## Films that contain silicon compared by density of states at the Fermi level and mean nearest-neighbour distance

Take 6 films that contain silicon. Their density of states at the Fermi level and mean nearest-neighbour distance, as listed below, were obtained from PBE calculations in the unnamed code.

```json
[
  {"crystal": "Ni2PtRuSi2Ge2(010)", "crystal structure": "–", "film": "12 Å, Ru at the surface", "DOS at the Fermi level (states/eV per atom)": 0.482, "mean nearest-neighbour distance (Å)": 2.353},
  {"crystal": "W3Si3Ge2Sn(110)", "crystal structure": "–", "film": "14 Å, Sn at the surface", "DOS at the Fermi level (states/eV per atom)": 0.687, "mean nearest-neighbour distance (Å)": 2.609},
  {"crystal": "Ni2PdPtSi2Ge2(010)", "crystal structure": "–", "film": "12 Å, Pd at the surface", "DOS at the Fermi level (states/eV per atom)": 0.511, "mean nearest-neighbour distance (Å)": 2.379},
  {"crystal": "Ni2SiGe(001)", "crystal structure": "P2_1/m", "film": "11.5 Å", "DOS at the Fermi level (states/eV per atom)": 0.426, "mean nearest-neighbour distance (Å)": 2.312},
  {"crystal": "TiW3Si3Ge2(110)", "crystal structure": "–", "film": "14 Å, Ti at the surface", "DOS at the Fermi level (states/eV per atom)": 0.708, "mean nearest-neighbour distance (Å)": 2.598},
  {"crystal": "NiPtSi2(010)", "crystal structure": "Pmc2_1", "film": "17.6 Å", "DOS at the Fermi level (states/eV per atom)": 0.499, "mean nearest-neighbour distance (Å)": 2.337}
]
```

W3Si3Ge2Sn(110) has the largest mean nearest-neighbour distance here, 2.609 Å. Ni2SiGe(001) has the smallest, 2.312 Å. Put the density of states at the Fermi level next to the mean nearest-neighbour distance. Where the density of states at the Fermi level is higher, the mean nearest-neighbour distance is mostly larger as well. Not every pair follows this. For TiW3Si3Ge2(110), the density of states at the Fermi level is 0.708 states/eV per atom, above the 0.687 states/eV per atom of W3Si3Ge2Sn(110). But the mean nearest-neighbour distance of TiW3Si3Ge2(110) is 2.598 Å, which is smaller than the 2.609 Å of W3Si3Ge2Sn(110).